Crystals that contain zinc compared by longitudinal speed of sound and band gap

Here we collect the longitudinal speed of sound and band gap of 8 crystals that contain zinc. Every value was calculated with AM05, using VASP 6.6.1.

| crystal | structure | longitudinal speed of sound (km/s) | band gap (eV) |
|---|---|---|---|
| ZnO | zinc blende | 5.9 | 0.69 |
| Zn2SO | P-4m2 | 5.5 | 0.58 |
| ZnS | zinc blende | 5.4 | 2.17 |
| ZnS | wurtzite | 5.4 | 2.25 |
| Zn2NiCu | Pmmm | 5.0 | 0.00 |
| Zn2SeS | P-4m2 | 4.8 | 1.63 |
| Zn3Te2Se | P3m1 | 3.9 | 0.64 |
| Zn3CdTe4 | P-43m | 3.6 | 1.04 |

Of all the crystals in the table, ZnO has the highest longitudinal speed of sound at 5.9 km/s, while Zn3CdTe4 has the lowest longitudinal speed of sound at 3.6 km/s. For these crystals, the band gap and the longitudinal speed of sound appear to vary independently of each other.

As a rule, the band gaps we get from AM05 are smaller than the measured ones.